Table of bulk modulus and Poisson's ratio for crystals of space group C2

Calculations with rigid-ion Morse in LAMMPS 22 Jul 2025 provided the bulk modulus and Poisson's ratio of the 18 crystals of space group C2 listed here.

```
crystal        bulk modulus (GPa)  Poisson's ratio
ZrSi2GeO8                       3           -0.333
Si6GeSnO16                      8           -0.274
Si3GeO8                         9           -0.318
Si3SnO8                        10           -0.130
Si2SnO6                        22            0.235
Si2GeO6                        28            0.084
MgZn3Ge4O12                    43            0.233
SnSiO4                         47            0.339
Ti2GeO6                        55            0.346
Mg3ZnGe4O12                    61            0.217
MgZn3Si4O12                    87            0.250
Mg3ZnSi4O12                    97            0.254
ZrTiGe4O12                    111            0.273
TiGe4SnO12                    112            0.276
Ca2SiGeSn2O10                 115            0.325
SiSn3O8                       156            0.325
Zr6TiGeO16                    225            0.288
Zr6SiGeO16                    246            0.296
```

- The bulk modulus and the Poisson's ratio tend to rise together: a higher bulk modulus usually comes with a higher Poisson's ratio.
- The tendency fails for ZrTiGe4O12 and SnSiO4. Although ZrTiGe4O12 has the higher bulk modulus, 111 GPa against 47 GPa, its Poisson's ratio of 0.273 is lower than the 0.339 of SnSiO4.
- Of the crystals listed, Ti2GeO6 has the highest Poisson's ratio (0.346) and ZrSi2GeO8 the lowest (-0.333).

Not all of these crystals are necessarily accessible in practice. The calculations do not address this, and some structures are purely hypothetical.